### The mean nearest-neighbour distance and density of crystals of space group P-6 that contain nitrogen from calculation

For 12 crystals of space group P-6 that contain nitrogen, the mean nearest-neighbour distance and density were computed at the PBEsol level with VASP 6.6.1. The values are given in the table.

| crystal | mean nearest-neighbour distance (Å) | density (g/cm³) |
|---|---|---|
| V3Al3N8 | 1.7761 | 3.307 |
| Si3Ge3N8 | 1.7657 | 4.323 |
| V3In3N8 | 1.8442 | 4.909 |
| TiCrN2 | 1.9606 | 5.755 |
| Ti3CrMo2N6 | 1.9872 | 6.538 |
| Si3Pb3N8 | 1.8526 | 7.072 |
| ZrVRuN3 | 2.0598 | 7.559 |
| TaNb5N6 | 2.0759 | 8.988 |
| TaAlN2 | 2.0515 | 9.342 |
| TiTaN2 | 2.0531 | 9.963 |
| TaMoCN | 2.0642 | 11.319 |
| Ta5NbN6 | 2.0765 | 13.311 |

Of the crystals listed, Ta5NbN6 had the largest mean nearest-neighbour distance (2.0765 Å) and Si3Ge3N8 the smallest (1.7657 Å). A higher density was, as a rule, accompanied by a larger mean nearest-neighbour distance. Against this tendency, the density of TaAlN2 (9.342 g/cm³) exceeded that of ZrVRuN3 (7.559 g/cm³), while the mean nearest-neighbour distance of TaAlN2, at 2.0515 Å, was smaller than that of ZrVRuN3, at 2.0598 Å.